# A table of crystals of space group P-43m and their elastic constant C44 and density

We calculated the elastic constant C44 and density for 10 crystals of space group P-43m with PET-OMAD-S in UPET, and the results are listed below. Unlike the other columns, the mean atomic mass is not calculated from the crystal structure but from the formula alone.

\begin{tabular}{lrrr}
\hline
crystal & C44 (GPa) & density (g/cm³) & mean atomic mass (u) \\
\hline
Cs4SnTe4 & 3.59 & 4.4 & 129 \\
In7CuAu4 & 8.68 & 10.3 & 138 \\
Li2Zn3Te4 & 18.62 & 5.1 & 80 \\
Cd4TeSe3 & 20.45 & 5.7 & 102 \\
Cu3AsSe4 & 24.41 & 5.8 & 73 \\
AlIn3Sb4 & 28.93 & 5.4 & 107 \\
Mg4TiN4 & 67.30 & 3.0 & 22 \\
HfNb3C4 & 71.64 & 7.4 & 63 \\
InB3P4 & 80.98 & 3.9 & 34 \\
B4SbP3 & 129.22 & 4.1 & 32 \\
\hline
\end{tabular}

- The elastic constant C44 and the mean atomic mass tend to move in opposite directions: where the elastic constant C44 is higher, the mean atomic mass is mostly lower.
- The trend is not followed by AlIn3Sb4 and Li2Zn3Te4. The elastic constant C44 of AlIn3Sb4 is higher (28.93 GPa, against 18.62 GPa for Li2Zn3Te4), while the mean atomic mass of AlIn3Sb4, at 107 u, is higher than the 80 u of Li2Zn3Te4.
- Likewise, InB3P4 has a higher elastic constant C44 than Mg4TiN4 (80.98 GPa and 67.30 GPa), and still its mean atomic mass (34 u) is higher than that of Mg4TiN4 (22 u).
- On average, the elastic constant C44 is 14.22 GPa for the 3 crystals that contain tellurium and 58.74 GPa for the remaining ones.
- The elastic constant C44 runs from 3.59 GPa for Cs4SnTe4 up to 129.22 GPa for B4SbP3.